# Calculated substitution energy and maximum gap near the Fermi level for fluorine-doped crystals

In this exercise we look at 9 fluorine-doped crystals. Their substitution energy and maximum gap near the Fermi level were calculated with PBEsol, using VASP, and are listed in the table.

| crystal | crystal structure | defect | substitution energy (eV) | max. gap near the Fermi level (eV) |
|---|---|---|---|---|
| LiAlO2 | R-3m | F-doped, −0.75% biaxial strain in the (0001) plane, cell of 28 atoms | 3.876 | 4.82 |
| SiO2 | I-42d | F-doped, cell of 24 atoms | 3.820 | 4.49 |
| ScAl3O6 | R3 | F-doped, cell of 40 atoms | 2.764 | 5.03 |
| YIO | – | F-doped, sheet, cell of 24 atoms | 1.797 | 3.44 |
| Mg3ZnO4 | R-3m | F-doped, cell of 32 atoms | 1.371 | 2.63 |
| Y2TaNbO8 | C2 | F-doped, cell of 24 atoms | 0.807 | 3.21 |
| InCu7O4 | C2/m | F-doped, cell of 36 atoms | -0.405 | 0.31 |
| BaSrTi2O6 | I4mm | F-doped, cell of 30 atoms | -0.630 | 1.91 |
| K3AuO | Pm-3m | F-doped, cell of 35 atoms | -2.433 | 0.53 |

For the maximum gap near the Fermi level, the extremes are F-doped ScAl3O6 at 5.03 eV and F-doped InCu7O4 at 0.31 eV. In most cases, a crystal with a higher substitution energy also has a larger maximum gap near the Fermi level. Compare F-doped LiAlO2 with F-doped ScAl3O6. The substitution energy of F-doped LiAlO2 is higher (3.876 eV against 2.764 eV), while its maximum gap near the Fermi level is smaller (4.82 eV against 5.03 eV). Here the defects are treated as neutral, with their energies given for exchange of atoms with the pure elements.